Below are the defect formation energy and outward shift of the neighbours of 10 point defects in crystals that contain indium. All values were calculated with r2SCAN in VASP.

| crystal | crystal structure | defect | defect formation energy (eV) | mean outward shift of neighbours (Å) |
|---|---|---|---|---|
| Ga3In2As5 | Imm2 | In vacancy, cell of 29 atoms | 3.61 | -0.3 |
| In3AsP2 | Pmm2 | P vacancy (site 1 of 3), cell of 23 atoms | 2.78 | -0.2 |
| ScInSi2O7 | C2 | O vacancy (site 4 of 4), cell of 32 atoms | 5.80 | -0.2 |
| LiIn | CsCl type | In vacancy, cell of 31 atoms | 0.89 | -0.1 |
| YSc2In3N6 | Cm | N vacancy (next to 3 In, 2 Sc and 1 Y), cell of 23 atoms | 2.95 | 0.0 |
| Y2ScInN4 | I-4m2 | N vacancy (next to 2 In, 1 Sc and 3 Y), cell of 31 atoms | 2.69 | 0.0 |
| In2TeSe | R-3m | In vacancy, cell of 27 atoms | 0.02 | 0.0 |
| Ga2InSb2As | P3m1 | As-on-Ga antisite (next to 4 Sb), cell of 24 atoms | 1.66 | 0.1 |
| In6Sb5As | P3m1 | Sb-on-In antisite (site 6 of 6), cell of 36 atoms | 1.73 | 0.1 |
| In3AsPN | P3m1 | P-on-N antisite, cell of 24 atoms | -1.55 | 0.2 |

At the top of the range in defect formation energy stood the O vacancy in ScInSi2O7 with 5.80 eV, and at the bottom the P-on-N antisite in In3AsPN with -1.55 eV. Crystals with a larger outward shift of the neighbours mostly had a lower defect formation energy. This did not hold for the Sb-on-In antisite in In6Sb5As and the In vacancy in In2TeSe. The Sb-on-In antisite in In6Sb5As had a larger outward shift of the neighbours (0.1 Å, against 0.0 Å for the In vacancy in In2TeSe), and yet its defect formation energy was higher: 1.73 eV against 0.02 eV. The N vacancy in YSc2In3N6 and the In vacancy in LiIn likewise departed from the tendency. With 0.0 Å, the N vacancy in YSc2In3N6 had a larger outward shift of the neighbours than the In vacancy in LiIn, which had -0.1 Å, but the defect formation energy of the N vacancy in YSc2In3N6 (2.95 eV) was higher than that of the In vacancy in LiIn (0.89 eV). Across the table, the 3 crystals that contain scandium had a mean defect formation energy of 3.81 eV, and the others one of 1.31 eV.